Listed are 9 films with (11-20) faces that contain silicon with their mean nearest-neighbour distance, surface energy and work function, each calculated with PBE in GPAW 26.7.0.

| crystal | crystal structure | film | mean nearest-neighbour distance (Å) | surface energy (J/m²) | work function (eV) |
|---|---|---|---|---|---|
| TaSiC2(11-20) | P3m1 | 8.0 Å | 1.92 | 1.829 | 4.08 |
| CoNiSi4(11-20) | R-3m | 3.8 Å | 2.30 | 1.448 | 4.64 |
| CoSi2(11-20) | CdI2 type | 7.0 Å | 2.27 | 1.381 | 4.66 |
| Si2GeC(11-20) | R3m | 7.1 Å | 2.01 | 1.097 | 4.67 |
| CrSi(11-20) | P6_3/mmc | 8.3 Å | 2.34 | 0.704 | 4.80 |
| SiC(11-20) | R-3m | 9.3 Å | 1.70 | 2.366 | 4.82 |
| SiC2(11-20) | P3m1 | 7.4 Å | 1.67 | 2.097 | 4.84 |
| ZnSiAsP(11-20) | R3m | 9.7 Å | 2.33 | 0.407 | 4.87 |
| CoNi2Si6(11-20) | P-3m1 | 5.7 Å | 2.32 | 1.475 | 4.95 |

Of the crystals listed, SiC(11-20) has the highest surface energy, at 2.366 J/m², and ZnSiAsP(11-20) the lowest surface energy, at 0.407 J/m². A higher surface energy mostly goes with a smaller mean nearest-neighbour distance. The tendency does not hold for CoNi2Si6(11-20) and Si2GeC(11-20): the surface energy of CoNi2Si6(11-20) is higher (1.475 J/m² against 1.097 J/m²), but its mean nearest-neighbour distance, 2.32 Å, is larger than that of Si2GeC(11-20), 2.01 Å. For the 4 crystals that contain carbon, the surface energy averages 1.847 J/m². The remaining crystals average 1.083 J/m².